The table below gives the minimum optical phonon frequency, density and mean nearest-neighbour distance of 8 crystals that contain lead, calculated with SevenNet-0 in SevenNet. The mean atomic mass in the table is not a result of the calculations. It follows directly from the formula.

```
crystal    structure  min. optical phonon at Γ (cm⁻¹)  mean atomic mass (u)  density (g/cm³)  mean nearest-neighbour distance (Å)
La2SnPbO6        R-3                            73.78                 69.97              7.0                                 2.21
Pb2ClF3          R3m                            37.43                 84.47              6.5                                 2.56
ScTaPb2O6       Pmm2                           -63.17                 73.63              8.6                                 2.10
CoRePb2O6       I4/m                           -82.02                 75.55              9.7                                 2.09
SrAl2PbO6        R32                          -131.02                 44.48              6.7                                 2.01
Fe2SnPbO6     P4/mmm                          -172.79                 53.36              7.4                                 2.09
SrCaPb2O6     P4/mmm                          -175.41                 63.81              6.8                                 2.30
Sr2TiPbO6     P4/mmm                          -250.51                 52.63              6.3                                 2.17
```

The minimum optical phonon frequency and the mean atomic mass tend to rise together: crystals with a higher minimum optical phonon frequency mostly show a higher mean atomic mass. This does not hold for La2SnPbO6 and CoRePb2O6. The minimum optical phonon frequency of La2SnPbO6 is higher, at 73.78 cm⁻¹ against -82.02 cm⁻¹, but its mean atomic mass is lower, at 69.97 u against 75.55 u. Averaged over the 3 crystals that contain strontium, the minimum optical phonon frequency is -185.65 cm⁻¹. For the remaining crystals it is -41.35 cm⁻¹. For the phonon frequencies in the table, a minus sign marks an imaginary frequency. A structure with such a frequency is not stable as it stands.